# Lattice parameter a, formation energy, lattice parameter b and density for a set of crystals of space group Cmm2 that contain iridium

All values in the table are calculated. They cover the lattice parameter a, formation energy, lattice parameter b and density of 13 crystals of space group Cmm2 that contain iridium and come from PBEsol runs in VASP.

```
crystal      a (Å)  formation energy (eV/atom)  b (Å)  density (g/cm³)
TaVIr2O8    6.5945                     −1.8216  6.684             9.64
NbVIr2O8    6.6107                     −1.7885  6.686             8.52
TiIr2WO8    6.6476                     −1.7720  6.737             9.50
TaIr2RuO8   6.4358                     −1.4534  6.556            10.09
NbIr2RuO8   6.4434                     −1.4168  6.563             9.00
VIr2RuO8    6.3365                     −1.3405  6.351             8.91
Ir2RuWO8    6.4172                     −1.2448  6.520            10.24
ZrCo5IrGe6  5.0211                     −0.4022  8.895             9.75
Al5Cu4Ir3   4.5819                     −0.1592  8.095             9.85
NaYCu5Ir5   5.1040                      0.0193  8.948            12.43
NaYAu5Ir5   5.3314                      0.0408  9.306            15.53
Cu5Ir3      5.2233                      0.1009  7.515            14.69
NaYAg5Ir5   5.3173                      0.1843  9.349            12.20
```

- On the whole, the lattice parameter a is smaller where the formation energy is higher.
- One exception is NaYAg5Ir5, whose formation energy of 0.1843 eV/atom is higher than the −0.1592 eV/atom of Al5Cu4Ir3, whilst its lattice parameter a, 5.3173 Å, is larger than 4.5819 Å.
- A second case of this kind involves NaYAu5Ir5 and ZrCo5IrGe6: with a formation energy of 0.0408 eV/atom against −0.4022 eV/atom, NaYAu5Ir5 has the higher formation energy of the two, but a lattice parameter a of 5.3314 Å, which is larger than the 5.0211 Å found for ZrCo5IrGe6.
- Splitting the table, the 7 crystals that contain oxygen give a mean lattice parameter a of 6.4980 Å, the remainder 5.0965 Å.